# Calculated formation energy and density, crystals of space group Cmmm

We calculate formation energy and density for 9 crystals of space group Cmmm with PET-OMAD-S, running UPET, and list the results below.

| crystal | formation energy (eV/atom) | density (g/cm³) |
|---|---|---|
| Cs6BrCl5 | -1.976 | 4.25 |
| TlBiCl4 | -0.990 | 4.46 |
| TiVGe2 | -0.343 | 6.88 |
| YGa2Pd | -0.771 | 7.31 |
| Hg2SnPbS4 | -0.290 | 7.98 |
| Zr3Cu2Rh | -0.339 | 8.25 |
| TaAl4W | -0.040 | 8.44 |
| W3MoSi8 | -0.484 | 9.04 |
| TaNb | 0.002 | 12.91 |

TaNb has the highest formation energy in the table, at 0.002 eV/atom, and Cs6BrCl5 the lowest, at -1.976 eV/atom. We see a general tendency for a higher density to go with a higher formation energy. Not every pair follows the pattern. For W3MoSi8 and Hg2SnPbS4, the densities are 9.04 g/cm³ and 7.98 g/cm³, so W3MoSi8 has the higher density, yet the formation energies are -0.484 eV/atom and -0.290 eV/atom, and the formation energy of W3MoSi8 is the lower one.